Results for crystals of three elements, density of states near the Fermi level and Fermi velocity

Below are density of states near the Fermi level and Fermi velocity for 8 crystals of three elements. Every value comes from BLYP calculations done in Quantum ESPRESSO. Structures were relaxed beforehand with r2SCAN.

| crystal | structure | DOS within 0.2 eV of the Fermi level (states/eV per atom) | mean Fermi velocity (×10⁵ m/s) |
|---|---|---|---|
| TiPtSi2 | Pmmm | 0.56 | 4.6 |
| AgPtBi2 | P-3m1 | 0.36 | 7.4 |
| NaTaAs2 | R-3m | 0.35 | 5.0 |
| TaNbC2 | P4/mmm | 0.35 | 8.3 |
| NaTaP2 | R-3m | 0.30 | 5.2 |
| TaNbB2 | P4/mmm | 0.20 | 5.4 |
| PdTeSe | P3m1 | 0.43 | 5.8 |
| InNiAu2 | I-4m2 | 0.48 | 6.8 |

For this set, density of states near the Fermi level shows no obvious dependence on Fermi velocity. At the top of the range sits TiPtSi2, with a density of states near the Fermi level of 0.56 states/eV per atom. TaNbB2 is at the bottom with 0.20 states/eV per atom. Averaged over the 4 crystals that contain tantalum, the density of states near the Fermi level is 0.30 states/eV per atom. The remaining crystals average 0.46 states/eV per atom.